For 11 crystals of three elements, the effective hole mass and formation energy were calculated with PBEsol, using VASP, and the results are collected in the following table.

| crystal | hole mass (mₑ) | formation energy (eV/atom) |
|---|---|---|
| Zr3HfO8 (Cmmm) | 1.94 | -3.5463 |
| NbAlO4 (P2_12_12) | 1.51 | -2.8721 |
| BaGeO3 (Amm2) | 1.49 | -2.1930 |
| Ba5Se4S (Immm) | 0.48 | -2.0838 |
| LiCO2 (P2_1/c) | 1.76 | -1.6734 |
| AgPO3 (R3m) | 3.32 | -1.2343 |
| Mg2H3F (Imma) | 1.10 | -1.0296 |
| NaInS2 (R-3m) | 0.75 | -0.9096 |
| LiScTe2 (R3m) | 1.08 | -0.8900 |
| LiGaSe2 (I-42d) | 0.41 | -0.8849 |
| AlGa2As3 (Imm2) | 0.13 | -0.3510 |

The formation energy is highest for AlGa2As3, at -0.3510 eV/atom, and lowest for Zr3HfO8, at -3.5463 eV/atom. As the formation energy increases, the effective hole mass mostly decreases. An exception is AgPO3. Its formation energy of -1.2343 eV/atom exceeds the -2.8721 eV/atom of NbAlO4, but its effective hole mass, 3.32 mₑ, is larger than that of NbAlO4, 1.51 mₑ. For the 5 crystals that contain oxygen, the formation energy averages -2.3038 eV/atom, against -1.0248 eV/atom for the other crystals.